Entries: 8 films that contain zinc. For each, electron affinity, band gap and surface energy as calculated with r2SCAN (GPAW).

| crystal | crystal structure | film | electron affinity (eV) | band gap (eV) | surface energy (J/m²) |
|---|---|---|---|---|---|
| Zn3Se2S(100) | Cmc2_1 | 5.9 Å | 3.37 | 2.977 | 0.428 |
| Zn4SeS3(11-20) | P3m1 | 9.6 Å | 3.32 | 2.882 | 0.442 |
| Na4ZnCdS4(001) | I222 | 21.8 Å | 2.36 | 2.686 | 0.345 |
| ZnTe(110) | zinc blende | 17.1 Å | 3.34 | 2.062 | 0.324 |
| ZnHgSe2(11-20) | P3m1 | 6.2 Å | 4.09 | 1.858 | 0.231 |
| ZnCd2Te2Se(010) | Imm2 | 6.6 Å | 3.89 | 1.512 | 0.337 |
| ZnSiN2(11-20) | P3m1 | 9.1 Å | 3.74 | 1.443 | 1.161 |
| ZnSnSb2(110) | I-42d | 4.4 Å | 4.31 | 0.678 | 0.459 |

Zn3Se2S(100) has the largest band gap in the table, 2.977 eV. ZnSnSb2(110) has the smallest, 0.678 eV. In most rows a larger band gap goes with a smaller electron affinity.

Zn3Se2S(100) vs Na4ZnCdS4(001): the band gap of Zn3Se2S(100) is larger (2.977 eV vs 2.686 eV), its electron affinity larger (3.37 eV vs 2.36 eV). Contrary to the trend. The 3 crystals that contain sulfur average 2.848 eV in band gap. The others average 1.511 eV.